**Crystals that contain vanadium: density and volume per atom**

For 12 crystals that contain vanadium, density and volume per atom were computed. The method was PBEsol, and the program was Quantum ESPRESSO. The table shows the results. The mean atomic mass comes from the formula, not from the calculations.

```
crystal     structure  density (g/cm³)  volume per atom (Å³)  mean atomic mass (u)
Ca2VN3           C2/c            3.499                  13.7                 28.85
ZrVSi4           F222            4.901                  14.4                 42.42
MgVSe2           C2/m            5.162                  18.8                 58.30
V6AlSiC4        P-6m2            5.404                  10.5                 34.06
Ti2TaVSi4        Pmmm            6.489                  14.1                 55.00
VRuO4          P2_1/c            6.583                   9.1                 36.00
NbV3C2N2         Pmm2            6.672                   9.3                 37.22
VGa2           P6_222            7.224                  14.6                 63.46
Zr2VRu3Si3       Amm2            7.739                  14.8                 68.98
V2GeSn           Pmmm            7.743                  15.7                 73.31
V2MnFe         P4/mmm            7.764                  11.4                 53.17
VAlRe2          F-43m           13.381                  14.0                112.59
```

The volume per atom is largest for MgVSe2 (18.8 Å³) and smallest for VRuO4 (9.1 Å³). Sorted by mean atomic mass, the crystals show a mostly rising volume per atom. A crystal with a higher mean atomic mass usually has a larger volume per atom. VAlRe2 and MgVSe2 break the trend. The mean atomic mass is higher for VAlRe2 (112.59 u) than for MgVSe2 (58.30 u). The volume per atom is smaller for VAlRe2 (14.0 Å³) than for MgVSe2 (18.8 Å³).